For 6 crystals of space group P2/m that contain sulfur, the table reports lattice parameter b and minimum direct gap. All entries come from LDA calculations run in SIESTA 5.4.2.

```
crystal     b (Å)  minimum direct gap (eV)
PtSnSe2S2  3.7302                    0.459
Pb8Se5S3   4.2530                    0.167
ZrPtSe2S2  3.6553                    0.466
ZrHfS4     3.5760                    0.644
HfPtSe2S2  3.6259                    0.517
Al4Se3S3   3.5511                    0.538
```

Values of minimum direct gap range from 0.167 eV for Pb8Se5S3 up to 0.644 eV for ZrHfS4. Sorting by minimum direct gap shows a tendency: the larger the minimum direct gap, the smaller the lattice parameter b, with some departures. ZrHfS4 and Al4Se3S3 run against this tendency: ZrHfS4 has the larger minimum direct gap of the two (0.644 eV against 0.538 eV), yet its lattice parameter b is larger (3.5760 Å against 3.5511 Å).